# Crystals that contain aluminium: calculated band gap and volume per atom

Below are 15 crystals that contain aluminium. Their band gap and volume per atom come from PW91 calculations carried out in Quantum ESPRESSO. The formula alone fixes the mean atomic mass, so this column is not a calculated result.

| crystal | band gap (eV) | mean atomic mass (u) | volume per atom (Å³) |
|---|---|---|---|
| AlN (wurtzite) | 4.0 | 20.49 | 10.6 |
| AlB3N4 (P-43m) | 3.6 | 14.43 | 7.1 |
| Al3BN4 (P-43m) | 3.4 | 18.47 | 9.4 |
| AlBN2 (P-4m2) | 3.1 | 16.45 | 8.2 |
| AlInP2 (P-4m2) | 1.5 | 50.94 | 23.5 |
| AlSb (zinc blende) | 1.2 | 74.37 | 30.0 |
| InAlN2 (P3m1) | 0.9 | 42.45 | 13.2 |
| ScAlN2 (R-3m) | 0.8 | 24.99 | 10.0 |
| Al2SbP (P-4m2) | 0.6 | 51.67 | 25.1 |
| YAlN2 (P4/mmm) | 0.3 | 35.98 | 12.3 |
| AlPt (P2_13) | 0.0 | 111.03 | 14.8 |
| Ti2AlC (P6_3/mmc) | 0.0 | 33.68 | 14.0 |
| TiAl3 (I4/mmm) | 0.0 | 32.20 | 15.9 |
| NbAl3 (I4/mmm) | 0.0 | 43.46 | 16.0 |
| SrAl2Si2 (P-3m1) | 0.0 | 39.55 | 22.8 |

Comparing any two crystals, the one with the higher mean atomic mass usually has the larger volume per atom too. The tendency does not hold for InAlN2 and TiAl3. Although InAlN2 has the higher mean atomic mass, 42.45 u compared with 32.20 u, its volume per atom of 13.2 Å³ is smaller than the 15.9 Å³ of TiAl3. The 7 crystals that contain nitrogen have a mean volume per atom of 10.1 Å³, the others one of 20.3 Å³. With PW91, calculated band gaps tend to fall below the measured values.